Table of formation energy, volume per atom and density for crystals that contain zirconium

Here we compare 16 crystals that contain zirconium. We calculate their formation energy, volume per atom and density with MACE-MPA-0, using MACE. Unlike the other columns, the mean atomic mass is not a calculated result but follows from the formula.

| crystal | structure | formation energy (eV/atom) | volume per atom (Å³) | mean atomic mass (u) | density (g/cm³) |
|---|---|---|---|---|---|
| ZrPt8 | I4/mmm | -0.4928 | 16.1 | 183.54 | 18.913 |
| BaZrCuO4 | I4mm | -2.3696 | 14.0 | 50.87 | 6.030 |
| ZrHf2TiO8 | Cmmm | -3.5012 | 12.4 | 52.01 | 6.990 |
| ZrHfNb2O8 | P2 | -3.0527 | 12.5 | 48.63 | 6.452 |
| Zr3HfS8 | Pmmm | -1.2801 | 20.4 | 59.05 | 4.808 |
| ZrGeO3 | cubic perovskite | -2.0925 | 14.3 | 42.37 | 4.903 |
| SrZr2PbO6 | Amm2 | -2.9743 | 15.1 | 57.33 | 6.319 |
| ZrSn2PbO6 | Fm-3m | -1.6372 | 15.0 | 63.18 | 6.996 |
| BaSrZrTiO6 | Pm | -3.2950 | 13.9 | 46.00 | 5.481 |
| ZrNbPb2O6 | P4/mmm | -2.3083 | 14.4 | 69.45 | 8.023 |
| Zr3SnPb2O9 | P-3m1 | -2.5087 | 15.0 | 63.38 | 7.008 |
| Ba4SrZr5O15 | Cmmm | -3.3744 | 15.3 | 53.32 | 5.790 |
| ZrHfO4 | Pban | -3.5875 | 11.5 | 55.62 | 8.001 |
| ZrV2N3 | Immm | -1.1934 | 10.0 | 39.19 | 6.502 |
| ZrTi3N4 | C2/m | -1.7252 | 10.3 | 36.36 | 5.869 |
| ZrO2 | Pbca | -3.4911 | 13.9 | 41.07 | 4.902 |

The volume per atom ranges from 10.0 Å³ for ZrV2N3 to 20.4 Å³ for Zr3HfS8. On the whole, the crystals with the higher mean atomic mass also have the larger volume per atom. ZrHfO4 and ZrGeO3 break the tendency. The mean atomic mass is higher for ZrHfO4 (55.62 u, against 42.37 u), while the volume per atom is smaller for ZrHfO4 (11.5 Å³, against 14.3 Å³). Likewise, ZrNbPb2O6 has a higher mean atomic mass than Ba4SrZr5O15 (69.45 u against 53.32 u), and still its volume per atom of 14.4 Å³ is smaller than the 15.3 Å³ we compute for Ba4SrZr5O15.